### Calculated change in volume per atom and distance to the site's neighbours of gallium-doped crystals

Calculations with PBEsol in VASP provide the change in volume per atom and distance to the site's neighbours of the 14 gallium-doped crystals shown in the table below.

| crystal | crystal structure | defect | change in volume (%) | mean distance to neighbours (Å) |
|---|---|---|---|---|
| SnPbTeS | R3m | Ga-doped, cell of 28 atoms | -2.044 | 3.0014 |
| Al7Co | P2/m | Ga-doped, cell of 32 atoms | 0.025 | 2.8420 |
| CaAl9CoAu | P-6m2 | Ga-doped, cell of 24 atoms | -0.188 | 2.8016 |
| Al2Cu | Immm | Ga-doped, cell of 27 atoms | 0.030 | 2.7391 |
| ZnTe | wurtzite | Ga-doped, cell of 36 atoms | 1.250 | 2.7213 |
| Pt2SiGe | Pmn2_1 | Ga-doped, cell of 32 atoms | -0.345 | 2.6742 |
| Al2Fe3Si3 | P-1 | Ga-doped, cell of 32 atoms | 0.747 | 2.5601 |
| CoSi | P2_13 | Ga-doped, cell of 32 atoms | 0.844 | 2.5533 |
| CoNi3Si8 | Pmmm | Ga-doped, cell of 24 atoms | 0.455 | 2.3819 |
| AlIn2P3 | I-4m2 | Ga-doped, cell of 30 atoms | -1.524 | 2.3745 |
| MgGeO3 | Cm | Ga-doped, cell of 30 atoms | 1.035 | 2.0367 |
| SnSiO4 | P-42_1m | Ga-doped, cell of 24 atoms | -2.290 | 1.9835 |
| MgZn2Cd3O6 | P3m1 | Ga-doped, cell of 36 atoms | -0.071 | 1.9020 |
| HfSi2SnO8 | I-4m2 | Ga-doped, cell of 36 atoms | 1.750 | 1.8077 |

In these data, knowledge of the change in volume per atom gives little indication of the distance to the site's neighbours. The 3 crystals that contain tin have a mean change in volume per atom of -0.861 %, compared with 0.205 % for the remainder.